Using GPAW and PBE0@PBE, we calculated the ionisation energy, electron affinity and band gap of 16 films with (11-20) faces, and the table that follows lists them for each crystal. The crystal structures used here had been relaxed beforehand with PBEsol.

| crystal | crystal structure | film | ionisation energy (eV) | electron affinity (eV) | band gap (eV) |
|---|---|---|---|---|---|
| GaIn2P3(11-20) | P3m1 | 6.1 Å | 6.03 | 4.2 | 1.836 |
| In2AsP(11-20) | R3m | 8.5 Å | 5.74 | 3.4 | 2.314 |
| Be2CdHgS4(11-20) | P3m1 | 9.3 Å | 6.62 | 3.3 | 3.274 |
| GaN(11-20) | wurtzite | 14.3 Å | 7.11 | 3.3 | 3.805 |
| AlGa2N3(11-20) | P3m1 | 6.3 Å | 7.09 | 3.2 | 3.877 |
| AlP(11-20) | wurtzite | 3.9 Å | 6.86 | 3.2 | 3.705 |
| ZnCdTe2(11-20) | R3m | 8.8 Å | 6.08 | 3.0 | 3.097 |
| MgZnO2(11-20) | R3m | 6.5 Å | 7.48 | 2.9 | 4.563 |
| MgCdS2(11-20) | P3m1 | 4.1 Å | 7.55 | 2.9 | 4.643 |
| LiNbO3(11-20) | R3c | 10.3 Å | 8.52 | 2.8 | 5.754 |
| AlGaB2N4(11-20) | P3m1 | 4.3 Å | 6.22 | 2.6 | 3.582 |
| Si(11-20) | P6_3/mmc | 3.8 Å, H-capped | 6.44 | 1.9 | 4.538 |
| AlBN2(11-20) | – | 7 Å, Al at the surface | 6.19 | 1.8 | 4.378 |
| CaLiAlF6(11-20) | P312 | 10.0 Å | 10.71 | 1.5 | 9.249 |
| NaTaO3(11-20) | R3c | 5.5 Å | 7.33 | 1.0 | 6.360 |
| Ba2HF3(11-20) | R3m | 8.7 Å | 5.26 | 0.4 | 4.838 |

There is a general tendency in the table for the electron affinity to decrease as the band gap increases. Not every pair follows the trend. Compare GaN(11-20) and ZnCdTe2(11-20): the band gap is 3.805 eV for GaN(11-20) and 3.097 eV for ZnCdTe2(11-20), while the electron affinity is 3.3 eV and 3.0 eV, so here the electron affinity is larger for the crystal whose band gap is larger.

You will find one more exception when you look at AlGa2N3(11-20) and AlGaB2N4(11-20): the band gap of AlGa2N3(11-20) is larger, 3.877 eV against 3.582 eV, while its electron affinity is still larger, 3.2 eV compared with 2.6 eV. Averaged over the 3 crystals that contain phosphorus, the band gap comes to 2.618 eV, compared with 4.766 eV for the rest of the table. Of all the crystals here, CaLiAlF6(11-20) has the largest band gap (9.249 eV), while GaIn2P3(11-20) has the smallest (1.836 eV).